### Films with (010) faces that contain oxygen and their electron affinity, band gap and ionisation energy

I ran HSEsol calculations in the unnamed code for 6 films with (010) faces that contain oxygen. The table gives their electron affinity, band gap and ionisation energy. I took structures that had already been relaxed with PBEsol.

```
crystal           crystal structure    film  electron affinity (eV)  band gap (eV)  ionisation energy (eV)
NbAlO4(010)                    Pnc2   6.9 Å                    4.44          4.262                    8.70
HfTiO4(010)                      Pc  14.8 Å                    3.86          4.582                    8.44
VTlO3(010)                     Pbcm  21.9 Å                    3.93          3.838                    7.77
ZrTiPb2O6(010)                 Amm2  12.0 Å                    2.81          3.425                    6.24
In2Ag3BiO6(010)                C2/m  15.3 Å                    3.10          2.510                    5.61
BaSrZn2S2O2(010)               Amm2   7.7 Å                    2.15          3.183                    5.33
```

For ionisation energy, NbAlO4(010) is at the top with 8.70 eV. BaSrZn2S2O2(010) is at the bottom with 5.33 eV. Crystals with a larger electron affinity mostly have a higher ionisation energy as well. It is a tendency, not a strict rule. VTlO3(010) is one case that doesn't fit. Its electron affinity of 3.93 eV is larger than the 3.86 eV of HfTiO4(010). Its ionisation energy of 7.77 eV is lower than the 8.44 eV of HfTiO4(010).